**Computed Debye temperature and mean nearest-neighbour distance of crystals of 5 elements**

Calculated Debye temperature and mean nearest-neighbour distance are given here for 10 crystals of 5 elements. The method is PBEsol, and the program is the unnamed code.

| crystal | elastic Debye temperature (K) | mean nearest-neighbour distance (Å) |
|---|---|---|
| MgAg2SnTe3S (Cc) | 167.3 | 2.5794 |
| Zn3In3As2PTe3 (Cm) | 235.3 | 2.4895 |
| ZnAg2GeSe2S2 (Fmm2) | 226.4 | 2.3605 |
| AlInCu2SeS3 (P1) | 310.3 | 2.3110 |
| Al2Ga2Sb2PN (P2) | 264.4 | 2.2062 |
| Cs2LiGaHF5 (Cm) | 199.4 | 2.0980 |
| Zn2AlAgSO3 (Cm) | 326.0 | 1.9531 |
| Zn3CdSiSnO8 (R3m) | 327.3 | 1.8935 |
| Mg3CdSiSnO8 (R3m) | 533.8 | 1.8900 |
| Fe2TeSO8F2 (C2) | 394.2 | 1.7406 |

The mean nearest-neighbour distance ranges from 1.7406 Å for Fe2TeSO8F2 to 2.5794 Å for MgAg2SnTe3S. In most pairs of crystals, the one with the larger mean nearest-neighbour distance has the lower Debye temperature.

One exception is Zn3In3As2PTe3. Its mean nearest-neighbour distance of 2.4895 Å exceeds the 2.0980 Å of Cs2LiGaHF5. Its Debye temperature, 235.3 K, is nevertheless higher than the 199.4 K of Cs2LiGaHF5. The mean nearest-neighbour distance hardly separates Zn3CdSiSnO8 (1.8935 Å) from Mg3CdSiSnO8 (1.8900 Å). The Debye temperature does, at 327.3 K against 533.8 K.